A look at volume per atom and density in crystals of two elements

For 14 crystals of two elements, we calculated the volume per atom and density. The calculations used PBEsol+D4 and were carried out in GPAW. The mean atomic mass comes from the formula alone, not from the calculations.

\begin{tabular}{lrrr}
\hline
crystal & volume per atom (Å³) & mean atomic mass (u) & density (g/cm³) \\
\hline
CrB2 (P6/mmm) & 7.4 & 24.54 & 5.54 \\
SiC (wurtzite) & 10.3 & 20.05 & 3.23 \\
NiPt (P4/mmm) & 12.7 & 126.89 & 16.55 \\
NiSi2 (fluorite) & 12.9 & 38.29 & 4.92 \\
Al3Cu (Cu3Au type) & 14.5 & 36.12 & 4.15 \\
AgPt3 (Cu3Au type) & 15.0 & 173.28 & 19.14 \\
TiAl (CsCl type) & 15.5 & 37.42 & 4.01 \\
Al2Cu (P4/mmm) & 15.6 & 39.17 & 4.17 \\
LiCl (rock salt) & 15.9 & 21.20 & 2.21 \\
ScGa3 (Cu3Au type) & 16.1 & 63.53 & 6.56 \\
TiAu (WC type) & 16.4 & 122.42 & 12.42 \\
SnSe (rock salt) & 25.5 & 98.84 & 6.43 \\
CuI (zinc blende) & 26.0 & 95.22 & 6.08 \\
RbAu (CsCl type) & 31.5 & 141.22 & 7.45 \\
\hline
\end{tabular}

In most cases, the crystals with the higher density also show the higher mean atomic mass. Compare CrB2 with TiAl. The density is 5.54 g/cm³ for CrB2 and 4.01 g/cm³ for TiAl. The mean atomic mass is 24.54 u for CrB2 and 37.42 u for TiAl. So CrB2 has the higher density but the lower mean atomic mass. Heavier atoms alone do not make a crystal dense. In TiAl, each atom claims 15.5 Å³, against 7.4 Å³ in CrB2. That extra space leaves TiAl with the lower density. Density is mean atomic mass over volume per atom, and here the volume wins. Of all the crystals here, AgPt3 has the highest density, at 19.14 g/cm³. LiCl has the lowest, at 2.21 g/cm³.